For 7 crystals of two elements the calculated band gap and maximum zone-centre phonon frequency without LO shift are given below. The calculations used PBE+D3(BJ) and were run in Quantum ESPRESSO. The mean atomic mass is fixed by the formula and is not an output of the calculations.

```
crystal     structure  band gap (eV)  mean atomic mass (u)  max. phonon at Γ, no LO shift (cm⁻¹)
CaBr2       CdI2 type            4.4                  66.6                                 218.3
CdBr2            R-3m            2.7                  90.7                                 158.0
BeCl2       CdI2 type            5.8                  26.6                                 528.4
Bi2S3            R-3m            0.5                 102.8                                 264.1
Ag2S     antifluorite            0.0                  82.6                                  86.5
AlF3        ReO3 type            7.6                  21.0                                 645.0
BaCl2           P-62m            4.6                  69.4                                 219.4
```

On the whole, the band gap rises with the maximum zone-centre phonon frequency without LO shift: where the maximum zone-centre phonon frequency without LO shift is higher, the band gap is mostly larger too. The tendency does not hold for Bi2S3 and CaBr2. Although Bi2S3 has the higher maximum zone-centre phonon frequency without LO shift, 264.1 cm⁻¹ compared with 218.3 cm⁻¹, its band gap of 0.5 eV is smaller than the 4.4 eV of CaBr2.